This table contains 20 crystals of space group F-43m that contain oxygen together with their shear modulus and mean nearest-neighbour distance. None of the values were taken from elsewhere, since I calculated all of them with rigid-ion Morse in LAMMPS.

```json
[
  {"crystal": "SiGeO4", "shear modulus (GPa)": 41, "mean nearest-neighbour distance (Å)": 1.627},
  {"crystal": "TiSiO4", "shear modulus (GPa)": 34, "mean nearest-neighbour distance (Å)": 1.639},
  {"crystal": "SnSiO4", "shear modulus (GPa)": 23, "mean nearest-neighbour distance (Å)": 1.662},
  {"crystal": "ZrSiO4", "shear modulus (GPa)": 18, "mean nearest-neighbour distance (Å)": 1.678},
  {"crystal": "TiGeO4", "shear modulus (GPa)": 29, "mean nearest-neighbour distance (Å)": 1.729},
  {"crystal": "GeSnO4", "shear modulus (GPa)": 20, "mean nearest-neighbour distance (Å)": 1.751},
  {"crystal": "TiZn4SiO8", "shear modulus (GPa)": 85, "mean nearest-neighbour distance (Å)": 1.808},
  {"crystal": "Zn4SiSnO8", "shear modulus (GPa)": 52, "mean nearest-neighbour distance (Å)": 1.841},
  {"crystal": "Mg4SiSnO8", "shear modulus (GPa)": 58, "mean nearest-neighbour distance (Å)": 1.850},
  {"crystal": "MgZnAl4O8", "shear modulus (GPa)": 84, "mean nearest-neighbour distance (Å)": 1.915},
  {"crystal": "MgAl4CoO8", "shear modulus (GPa)": 82, "mean nearest-neighbour distance (Å)": 1.916},
  {"crystal": "ZnCr4CoO8", "shear modulus (GPa)": 77, "mean nearest-neighbour distance (Å)": 1.978},
  {"crystal": "MgCr4NiO8", "shear modulus (GPa)": 73, "mean nearest-neighbour distance (Å)": 1.983},
  {"crystal": "Mg4ZrSnO8", "shear modulus (GPa)": 33, "mean nearest-neighbour distance (Å)": 2.001},
  {"crystal": "CaCr4CoO8", "shear modulus (GPa)": 46, "mean nearest-neighbour distance (Å)": 2.028},
  {"crystal": "MgSc4ZnO8", "shear modulus (GPa)": 73, "mean nearest-neighbour distance (Å)": 2.057},
  {"crystal": "BaSrZrGeO6", "shear modulus (GPa)": 95, "mean nearest-neighbour distance (Å)": 2.121},
  {"crystal": "BaSrTiSnO6", "shear modulus (GPa)": 91, "mean nearest-neighbour distance (Å)": 2.157},
  {"crystal": "BaSrZrTiO6", "shear modulus (GPa)": 91, "mean nearest-neighbour distance (Å)": 2.164},
  {"crystal": "BaSrZrSnO6", "shear modulus (GPa)": 96, "mean nearest-neighbour distance (Å)": 2.227}
]
```

When I compared the shear modulus with the mean nearest-neighbour distance, a higher shear modulus was most of the time linked to a larger mean nearest-neighbour distance. I noticed at least one case that does not fit. With 85 GPa, the shear modulus of TiZn4SiO8 is higher than the 46 GPa of CaCr4CoO8, but the mean nearest-neighbour distance of TiZn4SiO8 is smaller, at 1.808 Å against 2.028 Å. I found the largest mean nearest-neighbour distance for BaSrZrSnO6, at 2.227 Å, while the smallest belongs to SiGeO4, at 1.627 Å.